## Table of outward shift of the neighbours and defect formation energy for point defects in crystals that contain cadmium

Listed are 17 point defects in crystals that contain cadmium with their outward shift of the neighbours and defect formation energy, as calculated in MACE 0.3.16 with MACE-MPA-0.

| crystal | crystal structure | defect | mean outward shift of neighbours (Å) | defect formation energy (eV) |
|---|---|---|---|---|
| ZrCdN2 | R-3m | Cd-on-Zr antisite, cell of 28 atoms | 0.168 | 5.77 |
| Zn2CdO3 | P6_3mc | Zn vacancy (site 2 of 2), cell of 35 atoms | 0.344 | 4.57 |
| MgGa4CdO8 | F-43m | Cd-on-Ga antisite, cell of 28 atoms | 0.212 | 3.36 |
| CdZnS2 | Pm | Cd vacancy (site 3 of 3), cell of 23 atoms | -0.170 | 3.05 |
| ZnCd5Se5S | P3m1 | Zn-on-Se antisite (site 2 of 5), cell of 36 atoms | 0.019 | 3.01 |
| Cd4SeS3 | P3m1 | Cd vacancy (site 2 of 4), cell of 31 atoms | -0.224 | 2.52 |
| CdTe | zinc blende | Te vacancy, cell of 31 atoms | -0.111 | 2.52 |
| Cd3Se2S | Cm | Cd vacancy (site 4 of 6), cell of 35 atoms | -0.183 | 2.18 |
| Cd3Te2Se | P6_3mc | Cd vacancy (next to 4 Te), cell of 35 atoms | -0.245 | 1.78 |
| MgAl4CdO8 | F-43m | Mg-on-Al antisite, cell of 28 atoms | 0.127 | 1.78 |
| CdPb5TeS5 | Cm | Pb vacancy (site 5 of 5), cell of 23 atoms | 0.112 | 1.61 |
| Cd2HgSeS2 | P3m1 | Se-on-Hg antisite, +1.6% biaxial strain in the (0001) plane, cell of 24 atoms | 0.053 | 1.43 |
| CdAu3 | Cu3Au type | Cd vacancy, cell of 31 atoms | -0.064 | 0.93 |
| CaCdBi4O12 | Pm | O vacancy (site 2 of 8), cell of 35 atoms | 0.134 | 0.73 |
| CdSi2SnO6 | C2/c | Si-on-Cd antisite, cell of 40 atoms | 0.032 | 0.37 |
| Cd6TeSe2S3 | P3m1 | Se-on-S antisite (site 2 of 3), cell of 36 atoms | 0.090 | -0.07 |
| Zn3Cd3Se2S4 | P3m1 | S-on-Se antisite (next to 1 Cd and 3 Zn), cell of 36 atoms | -0.090 | -0.07 |

In this set, defect formation energy and outward shift of the neighbours appeared unrelated.

Only neutral defects were considered. Their energies assume exchange of atoms with the pure elements.